The table lists the minimum direct gap and effective hole mass of 14 crystals of space group P3m1. All values were calculated with GLLB-SC in GPAW. Relaxation of the structures was done earlier, with PBEsol.

| crystal | minimum direct gap (eV) | hole mass (mₑ) |
|---|---|---|
| B3BiSbAs | 0.62 | 0.2 |
| AlBAs2 | 0.66 | 0.3 |
| GePb2Te2S | 1.03 | 0.3 |
| Zn2Cd2Te2SeS | 1.45 | 0.3 |
| Al3Ga3As4P2 | 1.81 | 0.2 |
| Y3Sc2GaN6 | 2.18 | 0.6 |
| MgCdTe2 | 2.41 | 0.4 |
| Zn3Se2S | 2.54 | 0.3 |
| AlGa5P6 | 2.83 | 0.3 |
| Zn6SeS5 | 2.92 | 0.5 |
| MgZn3O4 | 3.00 | 0.8 |
| AlGa2P3 | 3.12 | 0.3 |
| YScGaN3 | 3.21 | 0.7 |
| ZnBeS2 | 5.10 | 0.6 |

The effective hole mass and the minimum direct gap tend to rise together. A larger effective hole mass mostly goes with a larger minimum direct gap. One exception is Y3Sc2GaN6. It has a larger effective hole mass than AlGa2P3 (0.6 mₑ against 0.3 mₑ), but a smaller minimum direct gap (2.18 eV against 3.12 eV). Mean minimum direct gap of the 3 crystals that contain arsenic: 1.03 eV. Mean minimum direct gap of the others: 2.71 eV.